Mean nearest-neighbour distance and effective hole mass for crystals of space group Amm2

For 6 crystals of space group Amm2 I ran SG4 calculations in VASP. The table shows the resulting mean nearest-neighbour distance and effective hole mass.

\begin{tabular}{lrr}
\hline
crystal & mean nearest-neighbour distance (Å) & hole mass (mₑ) \\
\hline
MgZnCd2Te4 & 2.7140 & 0.212 \\
MgZnCd2Se4 & 2.5227 & 0.242 \\
YBi3Se2O4 & 2.4508 & 0.513 \\
Y3BiSe2O4 & 2.4157 & 0.606 \\
MgZnCd2O4 & 2.0350 & 0.270 \\
Al3InO4 & 1.9346 & 0.947 \\
\hline
\end{tabular}

I see a tendency for a larger mean nearest-neighbour distance to come with a smaller effective hole mass, with a few entries that don't follow it. It doesn't hold for every pair. For YBi3Se2O4 I get a mean nearest-neighbour distance of 2.4508 Å and an effective hole mass of 0.513 mₑ, for MgZnCd2O4 a mean nearest-neighbour distance of 2.0350 Å and an effective hole mass of 0.270 mₑ, so YBi3Se2O4 has the larger mean nearest-neighbour distance but its effective hole mass is larger. Of all the entries, MgZnCd2Te4 comes out with the largest mean nearest-neighbour distance (2.7140 Å), while the smallest mean nearest-neighbour distance belongs to Al3InO4 (1.9346 Å).